**The volume per atom and shear modulus of crystals that contain calcium**

We calculated the volume per atom and shear modulus of 15 crystals that contain calcium using PET-OMat-S as implemented in UPET 0.3.1. The table below collects the values.

| crystal | volume per atom (Å³) | shear modulus (GPa) |
|---|---|---|
| CaTe (zinc blende) | 45.0 | 3 |
| Ca4GeBr4 (P-43m) | 36.2 | 3 |
| SrCaAsI (Pmm2) | 45.5 | 3 |
| Ca2BiBr (P-6m2) | 34.5 | 5 |
| Ca2Pb3Sb3 (P-4m2) | 29.4 | 6 |
| Ca2Hg3Ge (R-3m) | 25.3 | 14 |
| CaMg4Sc (P-6m2) | 25.7 | 18 |
| Sr2Ca2GeSn (Pmn2_1) | 33.2 | 19 |
| BaCaMo2O8 (I-4) | 15.5 | 23 |
| KCaF3 (cubic perovskite) | 18.0 | 25 |
| BaCaSi4 (P-3m1) | 23.5 | 34 |
| CaRu4Sb12 (Im-3) | 24.4 | 39 |
| CaNi2 (cubic Laves) | 15.4 | 43 |
| CaZrMn4Si4 (C2/m) | 15.2 | 70 |
| CaTiB4C4 (P4/m) | 9.4 | 100 |

The largest volume per atom belonged to SrCaAsI (45.5 Å³), the smallest to CaTiB4C4 (9.4 Å³). Broadly, the crystals with the larger volumes per atom were those with the lower shear moduli. A counterexample came from CaRu4Sb12 and BaCaMo2O8: with 24.4 Å³ the volume per atom of CaRu4Sb12 was larger than the 15.5 Å³ of BaCaMo2O8, but its shear modulus of 39 GPa was higher than 23 GPa. The comparison of Sr2Ca2GeSn with Ca2Hg3Ge turned up a further case. The volume per atom of Sr2Ca2GeSn was larger (33.2 Å³ versus 25.3 Å³), and yet the shear modulus of Sr2Ca2GeSn was higher (19 GPa versus 14 GPa). BaCaMo2O8 and CaZrMn4Si4 had nearly the same volume per atom, 15.5 Å³ and 15.2 Å³, but clearly different shear moduli: 23 GPa and 70 GPa.